A look at the Debye temperature, minimum optical phonon frequency and bulk modulus of crystals that contain phosphorus

Using the unnamed code and PBEsol, I worked out the Debye temperature, minimum optical phonon frequency and bulk modulus of 12 crystals that contain phosphorus. The results are gathered in the table.

| crystal | elastic Debye temperature (K) | min. optical phonon at Γ (cm⁻¹) | bulk modulus (GPa) |
|---|---|---|---|
| TaNbP2 (Pmma) | 369.33 | -43.04 | 193.94 |
| Al2Ga4As3P3 (P3m1) | 389.73 | 42.08 | 77.12 |
| Si3P4 (P31c) | 453.55 | 77.51 | 64.81 |
| In7As6P (R3m) | 243.17 | 24.63 | 56.92 |
| Al3AsP2 (Imm2) | 469.08 | 106.07 | 81.85 |
| Ga3CuP2Se2 (P-4m2) | 342.58 | 56.82 | 77.89 |
| NbNi4P2 (P4_2/mnm) | 514.37 | 126.85 | 238.11 |
| Nb3AsP2 (C2) | 514.92 | 132.52 | 193.49 |
| BaSrPCl (P4/mmm) | 256.26 | 32.04 | 40.07 |
| Al2Ga3SbP4 (R3m) | 382.55 | 39.87 | 74.26 |
| TaGaCd2P4 (Pmm2) | 214.34 | 35.62 | 71.97 |
| Ga4AsP3 (Amm2) | 403.77 | 65.69 | 80.89 |

Crystals with a higher minimum optical phonon frequency mostly turn out to have a higher Debye temperature as well. The tendency does not hold for TaGaCd2P4 compared with TaNbP2. Although the minimum optical phonon frequency of TaGaCd2P4 is higher (35.62 cm⁻¹ against -43.04 cm⁻¹), its Debye temperature, 214.34 K, is lower than the 369.33 K of TaNbP2. Of all the crystals in the table, Nb3AsP2 has the highest minimum optical phonon frequency, 132.52 cm⁻¹. The lowest minimum optical phonon frequency, -43.04 cm⁻¹, belongs to TaNbP2.

Where the table shows a negative phonon frequency, the value is in fact imaginary, which signals that the structure cannot remain stable in this form.